### A table of crystals of space group Fm-3m that contain oxygen with their minimum direct gap and effective electron mass

We start from a table of 8 crystals of space group Fm-3m that contain oxygen. The columns give the minimum direct gap and effective electron mass, which were obtained from LDA calculations run in FLEUR MaX-R8.1. The structures used here were relaxed beforehand with PBEsol. Unlike the other columns, the mean atomic mass was not calculated with the method above but worked out from the formula.

| crystal | mean atomic mass (u) | minimum direct gap (eV) | electron mass (mₑ) |
|---|---|---|---|
| Ba2TiSnO6 | 53.7 | 2.999 | 0.47 |
| Ba2TiPbO6 | 62.6 | 1.616 | 0.37 |
| K2TaSbO6 | 47.7 | 2.583 | 0.36 |
| Ca2AlSbO6 | 32.5 | 2.651 | 0.34 |
| NaTi2BiO6 | 42.4 | 1.690 | 0.29 |
| LaNbPb2O6 | 74.2 | 1.536 | 0.28 |
| Ba2AlSbO6 | 51.9 | 1.494 | 0.25 |
| SrCaSn2O6 | 46.1 | 1.465 | 0.21 |

The effective electron mass ranges from 0.21 mₑ for SrCaSn2O6 up to 0.47 mₑ for Ba2TiSnO6. In most rows, the minimum direct gap is larger when the effective electron mass is larger. This is a tendency rather than a strict rule.

Compare Ba2TiPbO6 and Ca2AlSbO6. Ba2TiPbO6 has the larger effective electron mass, 0.37 mₑ against 0.34 mₑ. But its minimum direct gap, 1.616 eV, is smaller than the 2.651 eV of Ca2AlSbO6. Among the crystals, 3 contain titanium. Their effective electron mass averages 0.38 mₑ, and that of the other crystals averages 0.29 mₑ.